**A table of longitudinal speed of sound and elastic constant C11 for crystals of two elements**

For 14 crystals of two elements, the longitudinal speed of sound and elastic constant C11 were calculated with rigid-ion Morse in LAMMPS 22 Jul 2025, and the results are collected below.

```
crystal    structure  longitudinal speed of sound (km/s)  C11 (GPa)
Al2O3           R-3c                               10.58     488.37
ZrO2        fluorite                                9.15     673.01
GeO2            Pa-3                                8.41     461.65
NiO        rock salt                                7.18     346.57
SnO2          rutile                                7.28     302.15
ZnO      zinc blende                                5.91     171.85
GeO2          rutile                                9.01     435.09
Al2O3            R-3                               10.04     477.71
SiO2          P3_221                                5.93      86.59
BaO        rock salt                                3.97     137.94
SrO        rock salt                                5.10     171.54
MgO           P6_3mc                                7.67     165.82
MgO         wurtzite                                7.41     171.58
ZrO2        I4_1/amd                                7.83     532.69
```

Crystals with a higher longitudinal speed of sound tend to have a higher elastic constant C11 as well. MgO (P6_3mc) and NiO provide a counterexample. The longitudinal speed of sound of MgO (P6_3mc) is higher (7.67 km/s against 7.18 km/s), but the elastic constant C11 of MgO (P6_3mc) is lower (165.82 GPa against 346.57 GPa). For ZrO2 (fluorite) and GeO2 (rutile), the longitudinal speeds of sound nearly agree at 9.15 km/s and 9.01 km/s, while the elastic constants C11, 673.01 GPa and 435.09 GPa, are clearly apart. The elastic constant C11 ranges from 86.59 GPa for SiO2 up to 673.01 GPa for ZrO2 (fluorite).